The table below lists the effective electron mass and minimum direct gap of 9 crystals of four elements, calculated with revTPSS in VASP 6.6.1. Geometries come from an earlier relaxation with r2SCAN. No calculation is needed for the mean atomic mass, which is determined by the formula.

```
crystal,electron mass (mₑ),minimum direct gap (eV),mean atomic mass (u)
SrCaHf2O6 (P4/mmm),0.5,4.138,58
Ba3CaNb2O9 (P6_3/mmc),1.0,3.294,52
YSc2In2N5 (R-3m),0.4,1.180,48
CsCa4AsO3 (P-6m2),0.4,2.059,46
Sc2AlIn2N5 (R-3m),0.4,1.846,42
Ti2InAgO6 (I-42m),0.4,1.487,41
Si2GePbO8 (P3),0.8,2.184,39
GaSnBO4 (Pnma),0.7,3.195,38
Sc3AlInN5 (Imm2),0.3,1.071,35
```

- In general, a larger effective electron mass goes with a larger minimum direct gap in this table, though not in every case.
- This does not hold for Si2GePbO8 and SrCaHf2O6. The effective electron mass of Si2GePbO8 is larger (0.8 mₑ against 0.5 mₑ), while its minimum direct gap is smaller (2.184 eV against 4.138 eV).
- Taking only the 4 crystals that contain indium, the mean minimum direct gap comes to 1.396 eV. The remaining crystals give 2.974 eV.